Values: maximum zone-centre phonon frequency without LO shift, density and Young's modulus of 14 crystals of space group Cm that contain phosphorus, obtained from PET-OMat-S+D3(BJ) calculations run in UPET 0.3.1.

| crystal | max. phonon at Γ, no LO shift (cm⁻¹) | density (g/cm³) | Young's modulus (GPa) |
|---|---|---|---|
| AsPTeSe2 | 317 | 5.53 | 54.2 |
| In5As4P | 305 | 5.37 | 68.1 |
| GaIn4Sb2P3 | 333 | 5.18 | 67.8 |
| As4P3I3 | 362 | 5.06 | 37.2 |
| GaIn4AsP4 | 349 | 4.85 | 83.0 |
| GaAsP2 | 354 | 4.52 | 97.7 |
| AlGa5As2P4 | 425 | 4.27 | 115.4 |
| Al2Ga5InP8 | 458 | 3.81 | 113.6 |
| Al3SbAsP | 419 | 3.59 | 93.4 |
| Al5As4P | 423 | 3.48 | 102.5 |
| SiGeP2 | 489 | 3.46 | 62.5 |
| Al6SbAs3P2 | 415 | 3.46 | 98.1 |
| Al2AsP | 435 | 3.09 | 108.5 |
| B2PN | 1071 | 2.91 | 264.1 |

At the extremes of density stand AsPTeSe2 with 5.53 g/cm³ and B2PN with 2.91 g/cm³. Broadly, maximum zone-centre phonon frequency without LO shift and density run opposite, so a higher maximum zone-centre phonon frequency without LO shift usually means a lower density.

Al2Ga5InP8 goes against this: its maximum zone-centre phonon frequency without LO shift is higher than that of Al6SbAs3P2 (458 cm⁻¹ against 415 cm⁻¹), yet its density is higher (3.81 g/cm³ against 3.46 g/cm³). The 6 crystals that contain aluminium have a mean density of 3.62 g/cm³, the others one of 4.61 g/cm³.